# Calculated band gaps for crystals that contain vanadium

Below are the calculated band gaps of 10 crystals that contain vanadium. The calculations used LDA+U as implemented in Quantum ESPRESSO. Before these calculations, all structures were relaxed with PBEsol. The mean atomic mass is not a result of the calculations, but follows directly from the chemical formula.

| crystal | structure | band gap (eV) | mean atomic mass (u) |
|---|---|---|---|
| TaNb2VS10 | Cm | 0.000 | 52.74 |
| VInO4 | Cmmm | 0.865 | 38.29 |
| MgVSe2 | C2/m | 1.145 | 58.30 |
| VInSi2O8 | I-4m2 | 1.174 | 29.16 |
| TaVCdO6 | Cm | 2.106 | 48.92 |
| MgV2ZnO6 | Amm2 | 2.143 | 28.76 |
| MgVO2 | C2/m | 2.144 | 26.81 |
| V2CdO6 | C2/m | 2.157 | 34.48 |
| MgVO3 | Cmcm | 2.255 | 24.65 |
| YVO4 | I4_1/a | 2.791 | 33.97 |

The band gap ranges from 0.000 eV for TaNb2VS10 to 2.791 eV for YVO4. On the whole, mean atomic mass and band gap move in opposite directions here: where the mean atomic mass is higher, the band gap is mostly smaller. A departure from this pattern is seen for YVO4 and MgVO2. Their mean atomic masses are 33.97 u and 26.81 u, so YVO4 has the higher mean atomic mass, but the band gaps are 2.791 eV and 2.144 eV, so the band gap of YVO4 is larger. The same kind of deviation appears for V2CdO6 and VInSi2O8. With 34.48 u, V2CdO6 has the higher mean atomic mass of the two (against 29.16 u for VInSi2O8), and yet its band gap of 2.157 eV is larger than the value of 1.174 eV for VInSi2O8. The calculations describe the crystals as given, but they cannot show whether each one can be made, and some have so far existed only on paper.